Computed minimum direct gaps for crystals of four elements

For 9 crystals of four elements, the minimum direct gaps were calculated with WC using Quantum ESPRESSO, and the results are given in the table. The geometries used here had been obtained beforehand by relaxation with LDA. It should be kept in mind that the mean atomic mass follows from the formula and is not a calculated result.

```
crystal              mean atomic mass (u)  minimum direct gap (eV)
Na2H2SO (Pm)                        16.01                    3.300
Al2GaInO6 (Cm)                      33.45                    2.649
BaCaTi2O6 (Fm-3m)                   36.91                    1.937
BaSrTi2O6 (Fm-3m)                   41.67                    1.921
La2ScAlO6 (P4/mmm)                  44.58                    2.839
Ba2ZrTiO6 (P4/mmm)                  50.97                    2.063
Y2BrNF2 (P-6m2)                     51.62                    2.566
La2BrNF2 (P-6m2)                    68.29                    1.888
Cs2Zn3TeN2 (P6/mmm)                 77.20                    0.736
```

Values of the minimum direct gap range from 0.736 eV for Cs2Zn3TeN2 to 3.300 eV for Na2H2SO. An inverse relation between mean atomic mass and minimum direct gap is seen: the crystals with a higher mean atomic mass mostly show a smaller minimum direct gap. Counter to the trend, Y2BrNF2 shows a minimum direct gap of 2.566 eV, which is larger than the 1.921 eV found for BaSrTi2O6, even though Y2BrNF2 has the higher mean atomic mass (51.62 u against 41.67 u). Likewise, the mean atomic mass of La2ScAlO6 is higher than that of BaCaTi2O6 (44.58 u compared with 36.91 u), whereas its minimum direct gap is larger (2.839 eV against 1.937 eV). Averaged over the 3 crystals that contain nitrogen, the minimum direct gap is 1.730 eV. For the other crystals, the average is 2.452 eV.